Maximum atomic spin moment and band gap on the k-point mesh of crystals of space group P-3m1

Here are 11 crystals of space group P-3m1. The columns show maximum atomic spin moment and band gap on the k-point mesh. These are calculated values. The method is r2SCAN, and the program is VASP 6.6.1. The structures came from an earlier relaxation. That relaxation used PBE+U. A gap below 0.1 eV counts as zero.

| crystal | max. spin moment of an atom (μB) | gap on the k-point mesh (eV) |
|---|---|---|
| Na2NiO2F | 1.04 | 0.00 |
| Sr3Nb2VO9 | 2.23 | 0.00 |
| Mn2CrCu6F18 | 4.48 | 0.00 |
| FeNi2F9 | 4.12 | 0.00 |
| Rb2Sc2Cr2O7 | 2.41 | 0.00 |
| Ba2NiOsO6 | 1.74 | 0.00 |
| Ba5V5O14 | 2.22 | 0.43 |
| NaFeS2O8 | 4.20 | 1.47 |
| Ba3Sr2V4O15 | 0.00 | 1.54 |
| Na2CrO2F | 2.93 | 2.53 |
| K3NaMn2F8 | 4.53 | 2.96 |

Sort the crystals by maximum atomic spin moment. The band gap on the k-point mesh then shows no clear order. 8 of the crystals contain oxygen. Their mean maximum atomic spin moment is 2.10 μB. For the others it is 4.38 μB.